So what's in the table: 12 films that contain indium, with work function and mean nearest-neighbour distance for each, worked out using PBE in VASP.

```
crystal          crystal structure                     film  work function (eV)  mean nearest-neighbour distance (Å)
InCuO2(10-10)                 R-3m                    5.8 Å                 5.6                               1.8823
Ga2In3P5(110)                    –  10 Å, Ga at the surface                 5.0                               2.6020
Al2InN3(10-10)               P-3m1                   10.5 Å                 4.5                               1.9675
In3Ge2Te5(110)                   –  11 Å, Ge at the surface                 4.5                               2.9620
GaIn2Sb2As(010)               Imm2                   13.5 Å                 4.5                               2.6681
ZnInNiSb(11-20)               P3m1                    4.2 Å                 4.3                               2.5220
Al4In(110)                  I4/mmm                    4.2 Å                 4.3                               2.8662
InBi(100)                   P4/nmm                   14.9 Å                 4.0                               3.1255
In4Ni(110)                    Ccce                    8.3 Å                 3.9                               2.5467
SrIn2Pt(001)                  Cmcm                    8.0 Å                 3.6                               2.8604
Ba2InBi(010)                  Amm2                   10.6 Å                 2.9                               3.3600
K3In(111)                        –  12 Å, In at the surface                 2.3                               3.9168
```

Mean nearest-neighbour distance and work function mostly pull in opposite directions in this table. In3Ge2Te5(110) and In4Ni(110) don't follow the trend. The mean nearest-neighbour distance of In3Ge2Te5(110) is 2.9620 Å, that of In4Ni(110) 2.5467 Å, yet In3Ge2Te5(110) has the larger work function: 4.5 eV against 3.9 eV.